Crystals of space group P4mm that contain carbon and their minimum optical phonon frequency and lattice parameter a

The table below lists the minimum optical phonon frequency and lattice parameter a of 8 crystals of space group P4mm that contain carbon, all calculated with PET-OMat-S in UPET.

| crystal | min. optical phonon at Γ (cm⁻¹) | a (Å) |
|---|---|---|
| Mg2Fe3Co3C2 | 122 | 3.7906 |
| KIn2AsC | 61 | 4.3763 |
| Ga2Fe3Co3C | 131 | 3.7376 |
| MgTiOs2C4 | -92 | 3.6089 |
| BaV2C2 | 27 | 3.8733 |
| Hf2TaNbCN3 | 90 | 3.1979 |
| CsLu2AsC | 43 | 4.6402 |
| Y3Ti3Al2C2 | 80 | 4.5480 |

Of all the crystals listed, CsLu2AsC has the largest lattice parameter a (4.6402 Å) and Hf2TaNbCN3 the smallest (3.1979 Å). We see no systematic link between the lattice parameter a and the minimum optical phonon frequency among these crystals. In this table, a negative phonon frequency should be read as an imaginary frequency, and an imaginary frequency tells us that the structure is not stable in this form.